Band gap, ionisation energy and electron affinity across films with (100) faces

For 7 films with (100) faces I calculated the band gap, ionisation energy and electron affinity with WC, using GPAW 26.7.0, and collected the results in the table below. The crystal structures were relaxed beforehand with r2SCAN, not with the method used for these values.

```
crystal	crystal structure	film	band gap (eV)	ionisation energy (eV)	electron affinity (eV)
BaH2(100)	Pnma	6.6 Å	2.6	4.673	2.122
Pb2SeS(100)	P4/nmm	8.6 Å	1.1	4.418	3.334
TiWO5(100)	Pmn2_1	5.7 Å	1.5	6.975	5.467
Ga2In3As5(100)	Imm2	8.4 Å	1.1	4.904	3.836
Cd3TeSeS(100)	Imm2	8.7 Å	1.1	5.440	4.302
PbSbS2Br(100)	C2/m	6.8 Å	0.2	4.850	4.627
AlInAsP(100)	Pmn2_1	8.2 Å	1.4	5.405	4.032
```

- The electron affinity ranges from 2.122 eV for BaH2(100) up to 5.467 eV for TiWO5(100).
- On the whole, electron affinity and ionisation energy rise together here. Where the electron affinity is larger, the ionisation energy is usually higher as well.
- Compare PbSbS2Br(100) with AlInAsP(100). Although PbSbS2Br(100) has the larger electron affinity, 4.627 eV against 4.032 eV, its ionisation energy of 4.850 eV is lower than that of AlInAsP(100), 5.405 eV.